The table lists the band gap, mean nearest-neighbour distance and density of 6 crystals of space group Fdd2. All values were calculated with PBE in VASP.

```
crystal,band gap (eV),mean nearest-neighbour distance (Å),density (g/cm³)
ZrSiGe,0.0,2.707,6.082
TiSiGe,0.0,2.594,5.430
HfSiGe,0.0,2.685,9.077
Ag2O3,0.4,2.002,6.636
In2TeS,1.0,2.644,5.190
NaBiS2,1.3,2.722,5.025
```

At the top of the range in density stands HfSiGe, with 9.077 g/cm³. At the bottom stands NaBiS2, with 5.025 g/cm³. On the whole, the band gap is smaller in crystals whose density is higher. The trend is not without exceptions. One exception is Ag2O3 compared with TiSiGe: Ag2O3 has the higher density of the two (6.636 g/cm³ against 5.430 g/cm³), yet its band gap is larger (0.4 eV against 0.0 eV). With PBE, band gaps usually come out smaller than measured values.